**Band gap and mean nearest-neighbour distance for a set of crystals of three elements**

For 11 crystals of three elements we tabulate the band gap and mean nearest-neighbour distance. These are computed results, obtained with r2SCAN+rVV10 using the unnamed code. We include the mean atomic mass for comparison, but it is derived from the formula rather than from the calculations.

| crystal | structure | mean atomic mass (u) | band gap (eV) | mean nearest-neighbour distance (Å) |
|---|---|---|---|---|
| Bi4SeS | P-3m1 | 157.8 | 0.0 | 2.9733 |
| NiPd2Sn4 | Cm | 106.6 | 0.0 | 2.6777 |
| As4SeS | P-3m1 | 68.5 | 0.0 | 2.5400 |
| GaIn6P7 | R3 | 69.7 | 1.2 | 2.4793 |
| Zr3SiS8 | P-3m1 | 46.5 | 0.0 | 2.4378 |
| ZrSiS4 | P2/m | 41.3 | 0.0 | 2.3880 |
| ZrNi2Si2 | I4/mmm | 53.0 | 0.0 | 2.3757 |
| NbNi2Si2 | I4/mmm | 53.3 | 0.0 | 2.3378 |
| TaNi2Si2 | I4/mmm | 70.9 | 0.0 | 2.3326 |
| KNbO3 | P4mm | 36.0 | 2.0 | 2.0939 |
| ScPO4 | I4_1/amd | 23.3 | 5.2 | 1.6383 |

As a general trend, a crystal with a larger mean nearest-neighbour distance tends to have a higher mean atomic mass too. The trend does not hold for Zr3SiS8 and TaNi2Si2. Although the mean nearest-neighbour distance of Zr3SiS8 is larger (2.4378 Å against 2.3326 Å), its mean atomic mass of 46.5 u is lower than the 70.9 u of TaNi2Si2. Compare also ZrSiS4 with NbNi2Si2. Of the two, ZrSiS4 has the larger mean nearest-neighbour distance, 2.3880 Å as opposed to 2.3378 Å, and yet the lower mean atomic mass, 41.3 u as opposed to 53.3 u.